Here are 15 crystals that contain cadmium with their density, mean nearest-neighbour distance and shear modulus. The values come from SevenNet-l3i5 calculations run in SevenNet 0.13.0. Whether all of these crystals can be made is not something these calculations show. A few exist only on paper.

| crystal | structure | density (g/cm³) | mean nearest-neighbour distance (Å) | shear modulus (GPa) |
|---|---|---|---|---|
| ZnCdHgS3 | Imm2 | 5.39 | 2.478 | 17 |
| Cd4Fe2Te3Se3 | Pm | 5.41 | 2.629 | 12 |
| ZnCdGeSnO6 | R3 | 6.48 | 1.998 | 40 |
| ZnCd4HgTe3Se3 | Cm | 5.76 | 2.698 | 12 |
| MgCd2S3 | P3m1 | 3.80 | 2.517 | 16 |
| Mg2ZnCdSe4 | C2/m | 5.28 | 2.739 | 17 |
| Zn2Cd2Te3Se | R3m | 5.43 | 2.689 | 15 |
| In2CdSnO6 | P-6m2 | 6.48 | 2.098 | 27 |
| CaZnCdO3 | P3m1 | 4.66 | 2.114 | 22 |
| Cd4Si3GeAs4P4 | P1 | 4.52 | 2.388 | 23 |
| MgZn2CdTe4 | Cm | 4.98 | 2.723 | 16 |
| Cd6TeSe2S3 | P3m1 | 5.04 | 2.622 | 14 |
| ZnCd2Se3 | I-4m2 | 5.26 | 2.596 | 16 |
| CdNi2Si | P6_3/mmc | 7.64 | 2.419 | 49 |
| ZnCdHgTe3 | Imm2 | 6.16 | 2.783 | 14 |

With mean nearest-neighbour distance values of 2.388 Å and 2.419 Å, Cd4Si3GeAs4P4 and CdNi2Si are almost level. Their shear modulus is not, at 23 GPa for Cd4Si3GeAs4P4 and 49 GPa for CdNi2Si. As a rule, though with exceptions, the shear modulus is lower where the mean nearest-neighbour distance is larger. This does not hold for Mg2ZnCdSe4 and Cd6TeSe2S3, though: the mean nearest-neighbour distance of Mg2ZnCdSe4 is larger (2.739 Å compared with 2.622 Å), yet its shear modulus is higher than that of Cd6TeSe2S3 (17 GPa compared with 14 GPa). A further exception: MgZn2CdTe4 has a larger mean nearest-neighbour distance than Cd4Fe2Te3Se3 (2.723 Å and 2.629 Å), and still its shear modulus of 16 GPa is higher than the 12 GPa of Cd4Fe2Te3Se3. For the 6 crystals that contain tellurium, the shear modulus averages 14 GPa. The others average 25 GPa.